The table below lists the calculated ionisation energy, electron affinity and surface energy of 13 films that contain hafnium. All values were obtained with PBEsol in VASP.

\begin{tabular}{lrrrrr}
\hline
crystal & crystal structure & film & ionisation energy (eV) & electron affinity (eV) & surface energy (J/m²) \\
\hline
Zr4HfSe10(10-11) & R-3m & 8.5 Å & 5.527 & 5.46 & 0.161 \\
HfTiSe4(110) & I4\_1/amd & 12.5 Å & 5.913 & 5.15 & 0.229 \\
HfCu2Se3(110) & C2/m & 7.5 Å & 5.269 & 4.24 & 0.584 \\
HfSnO4(010) & P2\_1/m & 3.5 Å & 7.789 & 4.98 & 1.034 \\
Hf3TiO8(010) & Immm & 10.1 Å & 7.252 & 5.05 & 1.174 \\
HfWO4(100) & P2\_1 & 9.8 Å & 4.580 & 4.27 & 1.273 \\
HfGeO4(010) & Cmmm & 9.9 Å & 7.007 & 6.14 & 1.380 \\
HfPtGe2(100) & Pmn2\_1 & 3.8 Å & 4.218 & 4.12 & 1.385 \\
HfSiC2(11-20) & R3m & 9.8 Å & 3.781 & 3.00 & 1.554 \\
Hf2SN2(11-20) & P6\_3/mmc & 7.1 Å & 6.154 & 4.37 & 1.677 \\
HfO2(001) & P2\_1/c & 10.4 Å & 7.122 & 3.37 & 1.695 \\
ZrHfO4(110) & I4\_1/a & 5.4 Å & 5.306 & 2.44 & 1.770 \\
HfTiO4(001) & P-42\_1m & 18.5 Å & 5.076 & 2.67 & 1.958 \\
\hline
\end{tabular}

The surface energy ranges from 0.161 J/m² for Zr4HfSe10(10-11) up to 1.958 J/m² for HfTiO4(001). Crystals with a higher surface energy tend to have a smaller electron affinity. An exception is HfGeO4(010): its surface energy is higher than that of HfCu2Se3(110) (1.380 J/m² against 0.584 J/m²), yet its electron affinity is larger (6.14 eV against 4.24 eV). For the 3 crystals that contain selenium, the mean surface energy comes to 0.325 J/m², against 1.490 J/m² for all others.